We calculated the longitudinal speed of sound and elastic constant C44 of 9 crystals that contain nitrogen with PBEsol, using VASP, and collected the results in the table below.

```
crystal           longitudinal speed of sound (km/s)  C44 (GPa)
Sc4GaN5 (I4/m)                                 9.065        160
TiNbN2 (P4/mmm)                                8.836        130
Zr2CN (R-3m)                                   8.381        195
Zr2HfCN2 (P-3m1)                               7.294        198
LaZrN2 (R-3m)                                  6.900        135
LiFeN (P6_3mc)                                 6.460         24
InN (wurtzite)                                 5.472         48
Hf2CN4 (P-3m1)                                 5.193         16
In2PN (P-4m2)                                  4.933         44
```

In general, a higher elastic constant C44 went together with a higher longitudinal speed of sound, although not in every case. The tendency did not hold for Zr2HfCN2 compared with Sc4GaN5: with a higher elastic constant C44 (198 GPa against 160 GPa), Zr2HfCN2 had a lower longitudinal speed of sound, 7.294 km/s against 9.065 km/s.